**Work function and mean nearest-neighbour distance for a set of films that contain ruthenium**

The following table gathers calculated work function and mean nearest-neighbour distance for 8 films that contain ruthenium. The calculations were performed in Quantum ESPRESSO 7.5 at the LDA level.

```
crystal        crystal structure                     film  work function (eV)  mean nearest-neighbour distance (Å)
RuReW2(010)                    –   9 Å, Ru at the surface                 5.2                                2.605
MgAl2Ru3(110)                  –  12 Å, Mg at the surface                 4.1                                2.544
CoIrRu(11-20)               P3m1                    6.6 Å                 4.9                                2.438
AlRu(110)              CsCl type                    8.4 Å                 5.0                                2.544
AlGaRu2(110)                   –   8 Å, Ga at the surface                 5.0                                2.540
Al2Ru(110)          antifluorite                    6.1 Å                 4.7                                2.449
TiRu(110)              CsCl type                   10.7 Å                 4.8                                2.562
NiRu2(111)                     –  13 Å, Ni at the surface                 5.1                                2.534
```

As far as these crystals are concerned, the mean nearest-neighbour distance and the work function seem to vary independently. With mean nearest-neighbour distances of 2.544 Å and 2.540 Å, MgAl2Ru3(110) and AlGaRu2(110) are hardly distinguishable in this respect, yet the work function is 4.1 eV for the one and 5.0 eV for the other.